The table below lists the density, mean nearest-neighbour distance and minimum direct gap of 8 crystals of space group P-43m, all calculated with AM05 in VASP.

| crystal | density (g/cm³) | mean nearest-neighbour distance (Å) | minimum direct gap (eV) |
|---|---|---|---|
| Zn3CdTe4 | 5.71 | 2.6679 | 1.041 |
| ScGa3N4 | 5.34 | 1.9755 | 2.597 |
| Y3GaN4 | 5.06 | 2.1132 | 0.415 |
| Mg3ZnTe4 | 4.16 | 2.7130 | 1.889 |
| GaAl3N4 | 4.01 | 1.9017 | 3.335 |
| ScB3N4 | 3.58 | 1.6878 | 3.482 |
| ScAl3N4 | 3.32 | 1.9340 | 3.639 |
| Al4SbP3 | 2.97 | 2.4261 | 0.486 |

As a rule of thumb, a larger minimum direct gap goes with a smaller mean nearest-neighbour distance in this table, with some exceptions. Mg3ZnTe4 and Y3GaN4 go against the tendency. Although the minimum direct gap of Mg3ZnTe4 is larger (1.889 eV versus 0.415 eV), its mean nearest-neighbour distance is larger than that of Y3GaN4 (2.7130 Å versus 2.1132 Å). The minimum direct gap ranges from 0.415 eV for Y3GaN4 up to 3.639 eV for ScAl3N4.